Calculated values of elastic constant C12, transverse speed of sound and longitudinal speed of sound for crystals of space group P3m1

For 7 crystals of space group P3m1 I calculated the elastic constant C12, transverse speed of sound and longitudinal speed of sound with PBE, running the calculations in the unnamed code. The results are in the table that follows.

| crystal | C12 (GPa) | transverse speed of sound (km/s) | longitudinal speed of sound (km/s) |
|---|---|---|---|
| Zn3Te2Se | 30.58 | 2.10 | 3.8 |
| In2BSb2P | 36.89 | 2.14 | 4.0 |
| WMoN2 | 191.54 | 2.63 | 5.9 |
| Zn6TeSe5 | 39.11 | 2.23 | 4.1 |
| CdHg2Te3 | 26.04 | 1.38 | 2.8 |
| LiInTeSe | 33.17 | 1.53 | 3.1 |
| Si5Sn | 43.06 | 3.91 | 6.6 |

Crystals with a higher longitudinal speed of sound mostly have a higher elastic constant C12 as well. Zn3Te2Se and LiInTeSe go against this: with 3.8 km/s against 3.1 km/s, Zn3Te2Se has the higher longitudinal speed of sound, while its elastic constant C12 (30.58 GPa) is lower than that of LiInTeSe (33.17 GPa). Of the crystals in the table, 4 contain tellurium. Their mean elastic constant C12 is 32.23 GPa, while the others average 90.50 GPa.